**Crystals that contain carbon: density and longitudinal speed of sound**

Here we have calculated the density and longitudinal speed of sound for 12 crystals that contain carbon, using PET-OMAD-S as the method and UPET as the program, and collected the results in a table.

| crystal | density (g/cm³) | longitudinal speed of sound (km/s) |
|---|---|---|
| Si9GeC2 (Cm) | 2.9 | 8.065 |
| NbW2C3 (Immm) | 13.1 | 6.360 |
| LiCuB2C2 (Imm2) | 4.0 | 8.212 |
| SiSnC2 (P-4m2) | 5.5 | 7.414 |
| Sn2CS (P6_3/mmc) | 6.6 | 4.904 |
| Lu3TlC (Pm-3m) | 11.7 | 3.861 |
| AlB12C2 (R-3m) | 2.6 | 12.806 |
| HfTaCN (P4/mmm) | 14.3 | 5.763 |
| Si4GeC (C222_1) | 3.3 | 7.868 |
| HfSiC2 (P6_3mc) | 7.3 | 5.762 |
| Si6SnC3 (Cm) | 3.9 | 7.313 |
| Hf3AlC (Cmcm) | 11.2 | 4.588 |

If we sort the table by density, HfTaCN comes out on top with 14.3 g/cm³, and AlB12C2 sits at the bottom with 2.6 g/cm³. In most cases, the crystal with the higher density of a pair is also the one whose longitudinal speed of sound is lower, so one property tends to fall as the other rises. Not every pair follows the trend, however. NbW2C3 has a higher density than Sn2CS, with 13.1 g/cm³ compared with 6.6 g/cm³, but its longitudinal speed of sound of 6.360 km/s is higher than the 4.904 km/s of Sn2CS. Among the crystals listed, 3 contain hafnium. Their density averages 10.9 g/cm³, compared with 6.0 g/cm³ for the others.